UPET was used to calculate the defect formation energy, maximum shift of a host atom and outward shift of the neighbours of 18 point defects in crystals that contain titanium with PET-OMAD-S, and the results were entered in the table.

```
crystal	crystal structure	defect	defect formation energy (eV)	max. shift of a host atom (Å)	mean outward shift of neighbours (Å)
TiNbSi4	Amm2	Ti vacancy, cell of 29 atoms	2.650	0.17	-0.1
HfTiSi2	Pmn2_1	Ti vacancy, cell of 31 atoms	3.102	0.13	-0.1
HfTi3Si4	Pm	Ti vacancy (site 3 of 3), cell of 31 atoms	3.211	0.12	-0.1
ZrTiH2	P-4m2	H vacancy (next to 4 Ti), cell of 31 atoms	0.973	0.08	-0.1
Ti2SiGe	C2/m	Ti vacancy, cell of 31 atoms	1.708	0.16	-0.1
Ti3NbSi4	Pmmm	Ti vacancy (next to 8 Si and 4 Ti), cell of 31 atoms	1.771	0.16	0.0
TiNbAl6	C2/m	Al vacancy (next to 8 Al, 3 Nb and 1 Ti), cell of 23 atoms	2.364	0.12	0.0
TiAl3	I4/mmm	Al vacancy (site 2 of 2), cell of 35 atoms	2.431	0.06	0.0
TiAl2Cu	P4/mmm	Ti vacancy, cell of 31 atoms	2.080	0.06	0.0
Ti2Al12WMo	I4/mmm	Mo-on-Ti antisite, cell of 32 atoms	0.437	0.10	0.0
TiMoN2	Pmm2	Mo-on-Ti antisite, cell of 32 atoms	2.402	0.02	0.0
TiTaNbN3	P-6	Ta-on-Ti antisite, cell of 36 atoms	0.603	0.03	0.0
TiAs	P6_3/mmc	As vacancy (site 1 of 2), cell of 31 atoms	3.477	0.05	0.0
TiTaCN	R3m	N vacancy, cell of 27 atoms	2.329	0.08	0.0
Ti4C3N	Pm-3m	Ti vacancy (next to 6 C), cell of 31 atoms	8.191	0.03	0.0
TiPdSi2	Pmn2_1	Ti-on-Si antisite (next to 4 Pd, 4 Si and 3 Ti), cell of 32 atoms	-0.268	0.31	0.0
Hf3TiN4	I4/mmm	Hf vacancy (site 1 of 2), cell of 31 atoms	2.912	0.11	0.0
ZrTi2Pb3O9	Cm	Pb-on-Ti antisite (5-fold site), cell of 30 atoms	7.795	0.43	0.2
```

The maximum shift of a host atom ranged from 0.02 Å for the Mo-on-Ti antisite in TiMoN2 to 0.43 Å for the Pb-on-Ti antisite in ZrTi2Pb3O9. The maximum shift of a host atom and the outward shift of the neighbours showed no evident connection among these crystals. Only neutral defects were considered, and the energies assumed exchange of atoms with the pure elements.